Using HSE06 in the unnamed code, we calculated the distance to the site's neighbours, density of states near the Fermi level, change in volume per atom and substitution energy of 6 point defects in crystals that contain niobium, and the results are collected in the table below.

| crystal | crystal structure | defect | mean distance to neighbours (Å) | DOS within 0.4 eV of the Fermi level (states/eV per atom) | change in volume (%) | substitution energy (eV) |
|---|---|---|---|---|---|---|
| Nb | bcc | Pt-doped, cell of 32 atoms | 2.846 | 1.06 | −0.9 | −2.0 |
| Nb3Te | Pm-3n | I-doped, cell of 32 atoms | 2.935 | 0.43 | 0.1 | 2.4 |
| Nb2C | CdI2 type | Ge-doped, cell of 27 atoms | 2.388 | 0.35 | 3.7 | 4.3 |
| Ta2Nb4C3 | Cm | W-doped, cell of 27 atoms | 2.144 | 0.25 | −0.8 | 0.8 |
| TaNb3Al12 | P2/m | Ni-doped, cell of 32 atoms | 2.793 | 0.22 | −0.2 | 0.8 |
| NbN | WC type | Sn-doped, cell of 36 atoms | 2.350 | 0.16 | 1.1 | 5.8 |

- No crystal in the table has a density of states near the Fermi level above that of Pt-doped Nb, which comes to 1.06 states/eV per atom, and none falls below that of Sn-doped NbN, at 0.16 states/eV per atom.
- A larger distance to the site's neighbours tends to go with a higher density of states near the Fermi level in this table.
- The comparison of I-doped Nb3Te with Pt-doped Nb goes against the trend. With 2.935 Å to 2.846 Å, I-doped Nb3Te has the larger distance to the site's neighbours, but with 0.43 states/eV per atom to 1.06 states/eV per atom, its density of states near the Fermi level is the lower of the two.

These energies are for neutral defects, with atoms exchanged against the pure elements.